The table below lists the surface energy, work function and mean nearest-neighbour distance of 21 films that contain zinc, all calculated with PBEsol in GPAW.

\begin{tabular}{lrrrrr}
\hline
crystal & crystal structure & film & surface energy (J/m²) & work function (eV) & mean nearest-neighbour distance (Å) \\
\hline
BaZn2Sn2(100) & P4/nmm & 7.1 Å & 0.7 & 3.9 & 2.8805 \\
Sc2ZnAl(110) & Heusler & 7.1 Å & 1.5 & 4.0 & 2.8366 \\
ZnAl2(10-10) & CdI2 type & 9.7 Å & 1.0 & 4.2 & 2.6886 \\
LiZn(110) & CsCl type & 4.3 Å & 0.6 & 3.0 & 2.6265 \\
Ti2ZnSi(110) & Pmmm & 4.5 Å & 1.8 & 4.6 & 2.6054 \\
Zn2PdPt(010) & Cmcm & 8.1 Å & 1.7 & 4.7 & 2.5972 \\
Li2ZnGe(110) & F-43m & 10.8 Å & 0.8 & 3.4 & 2.5743 \\
Mn2ZnAl(110) & P4/mmm & 3.8 Å & 2.1 & 4.5 & 2.5632 \\
MnZn(110) & CsCl type & 8.3 Å & 1.9 & 4.8 & 2.5593 \\
V2ZnAl(110) & P4/mmm & 9.1 Å & 2.1 & 4.2 & 2.5540 \\
ZnCuTe2(11-20) & P3m1 & 6.2 Å & 0.4 & 5.3 & 2.5159 \\
ZnCu(10-10) & R-3m & 6.0 Å & 1.3 & 4.5 & 2.4914 \\
ZnCu6(100) & C2/m & 5.1 Å & 1.9 & 4.7 & 2.4766 \\
ZnCu5(10-10) & P-3m1 & 8.8 Å & 1.6 & 4.5 & 2.4753 \\
ZnCu2(100) & I4/mmm & 5.3 Å & 1.6 & 4.4 & 2.4460 \\
ZnCuS2(11-20) & P3m1 & 5.5 Å & 0.6 & 5.8 & 2.2140 \\
MgZn2O3(001) & Immm & 4.5 Å & 1.9 & 5.6 & 2.0784 \\
ZnO(110) & rock salt & 7.5 Å & 1.7 & 5.0 & 2.0574 \\
Zn2C(001) & P4\_2/mnm & 8.2 Å & 1.5 & 4.6 & 1.9517 \\
ZnSiCS(11-20) & R3m & 4.9 Å & 1.3 & 4.7 & 1.9482 \\
MgZn2CdO4(010) & Amm2 & 11.8 Å & 2.4 & 5.5 & 1.9411 \\
\hline
\end{tabular}

Across the table, work functions run from 3.0 eV for LiZn(110) to 5.8 eV for ZnCuS2(11-20). A larger mean nearest-neighbour distance generally goes with a smaller work function here, although individual crystals may not follow it. The rule does not hold for every pair. Zn2PdPt(010) has a larger mean nearest-neighbour distance than ZnCu2(100) (2.5972 Å against 2.4460 Å), yet a larger work function (4.7 eV against 4.4 eV).